The table lists 10 films with (100) faces with their electron affinity, ionisation energy and band gap. I calculated all values with PBE+D3 in CP2K 2026.2. The crystal structures were relaxed beforehand with PBEsol.

```
crystal	crystal structure	film	electron affinity (eV)	ionisation energy (eV)	band gap (eV)
Sr2Bi(100)	I4/mmm	5.0 Å	1.9	2.163	0.266
LaBiSe2O(100)	P4/nmm	8.2 Å	4.1	4.856	0.730
GaIn2As3(100)	Imm2	8.4 Å	3.9	4.881	0.979
BaLiGaP2(100)	I-4m2	4.0 Å	2.6	3.647	1.003
SiGeO4(100)	Pmn2_1	8.3 Å	5.7	6.815	1.142
Ga2O3(100)	C2/m	11.9 Å	4.8	7.061	2.222
KHS(100)	P2_1/m	8.4 Å	1.4	4.381	2.986
CdSO4(100)	Pmn2_1	9.8 Å	4.7	7.672	2.995
AlGaO3(100)	C2/m	5.8 Å	3.8	6.883	3.122
SiO2(100)	I4_1/amd	7.0 Å	2.7	7.106	4.370
```

For band gap, the range runs from 0.266 eV for Sr2Bi(100) up to 4.370 eV for SiO2(100). Crystals with a larger band gap mostly have a higher ionisation energy as well, though not in every case. I note an exception in BaLiGaP2(100) and LaBiSe2O(100). The band gap is 1.003 eV for BaLiGaP2(100) and 0.730 eV for LaBiSe2O(100), and the ionisation energy is 3.647 eV and 4.856 eV, so the ionisation energy of BaLiGaP2(100) is lower. KHS(100) and CdSO4(100) share almost the same band gap, at 2.986 eV and 2.995 eV, but their ionisation energy differs, 4.381 eV for KHS(100) and 7.672 eV for CdSO4(100).